**Results for crystals that contain tantalum, shear modulus and formation energy**

With PET-OMAD-S in UPET, the shear modulus and formation energy were calculated for 14 crystals that contain tantalum. The results are listed in the table.

```
crystal             shear modulus (GPa)  formation energy (eV/atom)
Ta2Nb2C3N (Cmm2)                    138                      -0.558
HfTaNb2N4 (P2/m)                    156                      -1.357
TaSi5C6 (P3m1)                       98                      -0.135
TiTa2NbAl8 (Imm2)                    66                      -0.315
TiTaNb2Al8 (Cm)                      70                      -0.348
TiTaC (Imma)                         56                      -0.666
TaNb2VAs2P2 (Pmm2)                   94                      -0.842
TaNbSiGe (Pmm2)                      55                      -0.337
TaPt2W5 (P-4m2)                      94                      -0.072
Ta6SnSb (Pm-3)                       77                      -0.123
Ti2TaNbSi4 (Pmmm)                    59                      -0.500
Ta6GaPt (Pm-3)                       85                      -0.297
Ta3Mo4 (C2/m)                        80                      -0.164
TiTaGe2 (R-3m)                       59                      -0.307
```

The shear modulus and the formation energy are not related in any clear way here. Of these crystals, 7 contain niobium. Their mean formation energy is -0.608 eV/atom. For the others, it is -0.252 eV/atom. The formation energy ranges from -1.357 eV/atom for HfTaNb2N4 to -0.072 eV/atom for TaPt2W5.

These results do not establish that all of the crystals can be made. Some exist only on paper.